**Computed maximum shift of a host atom, outward shift of the neighbours, gap between filled and empty levels and defect formation energy for a set of point defects in crystals that contain fluorine**

This table lists 10 point defects in crystals that contain fluorine together with their maximum shift of a host atom, outward shift of the neighbours, gap between filled and empty levels and defect formation energy, each computed with r2SCAN as implemented in the unnamed code.

| crystal | crystal structure | defect | max. shift of a host atom (Å) | mean outward shift of neighbours (Å) | gap between filled and empty levels (eV) | defect formation energy (eV) |
|---|---|---|---|---|---|---|
| LuSc2F9 | Cmmm | F vacancy (site 3 of 4), cell of 23 atoms | 0.336 | 0.0 | 0.976 | 6.801 |
| RbCaF3 | cubic perovskite | F vacancy, cell of 39 atoms | 0.118 | 0.0 | 1.077 | 6.777 |
| MgF2 | rutile | F vacancy, cell of 23 atoms | 0.016 | 0.0 | 1.089 | 1.548 |
| KMgF3 | cubic perovskite | F vacancy, cell of 39 atoms | 0.037 | 0.0 | 1.452 | 7.244 |
| ZrVF6 | Fm-3m | Zr-on-V antisite, cell of 32 atoms | 0.074 | 0.0 | 0.000 | 1.084 |
| RbBe2BO3F2 | R32 | Be vacancy, cell of 35 atoms | 0.348 | 0.1 | 0.073 | 10.957 |
| BaLiF3 | cubic perovskite | Ba vacancy, cell of 39 atoms | 0.122 | 0.1 | 0.000 | 14.246 |
| KBe2BO3F2 | R32 | K vacancy, cell of 35 atoms | 0.175 | 0.2 | 0.000 | 7.117 |
| Ba2CuO2F | R-3m | Ba vacancy, cell of 41 atoms | 0.364 | 0.3 | 0.000 | 6.514 |
| Na2BrF | R-3m | Na vacancy, cell of 51 atoms | 0.350 | 0.3 | 0.000 | 3.780 |

The 3 crystals that contain oxygen have a mean gap between filled and empty levels of 0.024 eV, compared with 0.656 eV for the remainder. A larger outward shift of the neighbours is, for the most part, accompanied by a smaller gap between filled and empty levels. Comparing the Be vacancy in RbBe2BO3F2 with the Zr-on-V antisite in ZrVF6 illustrates a departure from the trend. With an outward shift of the neighbours of 0.1 Å against 0.0 Å, the Be vacancy in RbBe2BO3F2 might be expected to follow the pattern, yet its gap between filled and empty levels of 0.073 eV is larger than the 0.000 eV found for the Zr-on-V antisite in ZrVF6.

Only neutral defects are considered, and their energies correspond to atoms being exchanged with the pure elements.